Calculated band gap and effective electron mass for crystals of space group C2

The table lists the band gap and effective electron mass of 19 crystals of space group C2, calculated with GLLB-SC in GPAW 26.7.0. The structures were relaxed beforehand with r2SCAN, a different method. Calculations like these leave open whether all the crystals can be made. Some of them exist only on paper.

| crystal | band gap (eV) | electron mass (mₑ) |
|---|---|---|
| Si8GeSn3 | 0.648 | 0.28 |
| Si8Ge3Sn | 0.809 | 0.28 |
| MgZnCd2Hg2Te6 | 1.004 | 0.07 |
| ZnCdHgS3 | 1.640 | 0.22 |
| Zr2TeS3 | 2.482 | 1.03 |
| Si5SnC6 | 2.553 | 0.31 |
| K2Hg3Ge2S8 | 2.709 | 0.44 |
| Sn2TeS3 | 2.808 | 0.39 |
| Sn4TeSeS6 | 2.879 | 0.39 |
| Sn2SeS3 | 3.222 | 0.39 |
| Zr3Si3N8 | 3.354 | 0.77 |
| Zr3Ge3N8 | 3.406 | 0.78 |
| Hf3Si3N8 | 3.651 | 0.73 |
| Si3Ge3N8 | 4.760 | 0.35 |
| SiGe3O8 | 6.901 | 0.56 |
| GeC3O8 | 7.104 | 0.99 |
| B3AsO6 | 7.305 | 1.34 |
| SiGeO4 | 7.673 | 0.70 |
| Si2GeO6 | 8.213 | 0.58 |

B3AsO6 has the largest effective electron mass in the table, 1.34 mₑ, and MgZnCd2Hg2Te6 the smallest effective electron mass, 0.07 mₑ. On the whole, the effective electron mass is larger where the band gap is larger. One exception is Si3Ge3N8 compared with Zr2TeS3: a larger band gap (4.760 eV against 2.482 eV), but a smaller effective electron mass (0.35 mₑ against 1.03 mₑ).